Crystals that contain selenium: formation energy and band gap

The table gives formation energy and band gap of 11 crystals that contain selenium. These are calculated values, obtained with r2SCAN in VASP 6.6.1.

```
crystal,structure,formation energy (eV/atom),band gap (eV)
Sr3SeO2,P-3m1,-2.65,2.068
In2Se3,R-3c,-0.64,0.000
AlInSe2,Pmmm,-0.57,0.000
HgPbSe,P4/nmm,-0.42,0.000
Al2TeSe,P4/mmm,0.14,0.000
InCdAgSe3,Cc,-0.59,0.325
Zn3HgSe2S2,Pmm2,-0.72,1.131
CuSbTeSe,R3m,-0.10,0.232
Cd3HgPb2Te4Se2,Cm,-0.48,1.139
VCu3Se2S2,Cmm2,-0.66,1.040
CaMg2Se3,P-3m1,-1.73,2.882
```

Al2TeSe has the highest formation energy in the table, at 0.14 eV/atom. Sr3SeO2 has the lowest, at −2.65 eV/atom. Crystals with a larger band gap mostly have a lower formation energy. Cd3HgPb2Te4Se2 and In2Se3 do not fit. With 1.139 eV against 0.000 eV, Cd3HgPb2Te4Se2 has the larger band gap. Its formation energy, −0.48 eV/atom, is nonetheless higher than that of In2Se3, −0.64 eV/atom. Grouped by whether they contain tellurium: mean formation energy is −0.15 eV/atom for the 3 that do and −1.00 eV/atom for those that do not.